Calculated volume per atom and density of crystals that contain silver

For 9 crystals that contain silver, the table reports the volume per atom and density as calculated with BEEF-vdW in VASP 6.6.1. Unlike the other columns, the mean atomic mass follows directly from the formula, not from the calculations.

| crystal | structure | volume per atom (Å³) | density (g/cm³) | mean atomic mass (u) |
|---|---|---|---|---|
| AlAgS2 | I-42d | 22.0 | 3.7 | 49.7 |
| Y2CuAgO4 | P-6m2 | 16.5 | 5.2 | 51.7 |
| AgGaS2 | I-42d | 22.6 | 4.4 | 60.4 |
| ZnCuAgSnS4 | I-4 | 22.4 | 4.5 | 60.5 |
| Ga2CuAgTe2SeS | P1 | 26.7 | 5.3 | 84.6 |
| Al2CuAgTe4 | I-4 | 30.4 | 5.0 | 92.0 |
| TlAgS2 | I-42d | 27.3 | 5.7 | 94.1 |
| AlAgTe2 | I-42d | 32.2 | 5.0 | 97.5 |
| AgHgSI | Pmma | 32.0 | 6.1 | 116.9 |

Crystals with a higher density tend to have a higher mean atomic mass as well, though not in every case. Compared with AlAgTe2, Ga2CuAgTe2SeS has a higher density (5.3 g/cm³ against 5.0 g/cm³) and still a mean atomic mass that is lower (84.6 u against 97.5 u). The atoms of AlAgTe2 weigh more on average than those of Ga2CuAgTe2SeS, but they also occupy more space (32.2 Å³ against 26.7 Å³ per atom). This makes AlAgTe2 the less dense crystal. The density ranges from 3.7 g/cm³ for AlAgS2 to 6.1 g/cm³ for AgHgSI. A mean density of 4.6 g/cm³ holds for the 3 crystals that contain aluminium, against 5.2 g/cm³ for the rest.